Results for films with (100) faces: electron affinity, ionisation energy, minimum direct gap and surface energy

This table gives calculated values of the electron affinity, ionisation energy, minimum direct gap and surface energy for 6 films with (100) faces. All calculations were carried out with PBEsol in VASP.

```
crystal,crystal structure,film,electron affinity (eV),ionisation energy (eV),minimum direct gap (eV),surface energy (J/m²)
NaLiAsPN4(100),I-4,4.9 Å,1.982,4.42,2.507,1.39
MgPbO2(100),P4/nmm,8.0 Å,3.164,4.93,1.769,0.75
Al2GaAs3(100),Imm2,8.0 Å,4.244,5.26,1.261,0.77
CuBiSeO(100),P4/nmm,3.9 Å,3.445,3.87,0.526,0.48
MgZn3Hg2O6(100),C2,15.2 Å,5.393,5.83,0.442,0.64
CdO(100),P4_2/mnm,12.2 Å,5.440,5.67,0.234,0.56
```

There is a general tendency for the minimum direct gap to rise with the surface energy: a higher surface energy mostly goes with a larger minimum direct gap. Al2GaAs3(100) and MgPbO2(100) go against this tendency. The surface energy is higher for Al2GaAs3(100) (0.77 J/m²) than for MgPbO2(100) (0.75 J/m²), whereas the minimum direct gap of Al2GaAs3(100), 1.261 eV, is smaller than that of MgPbO2(100), 1.769 eV.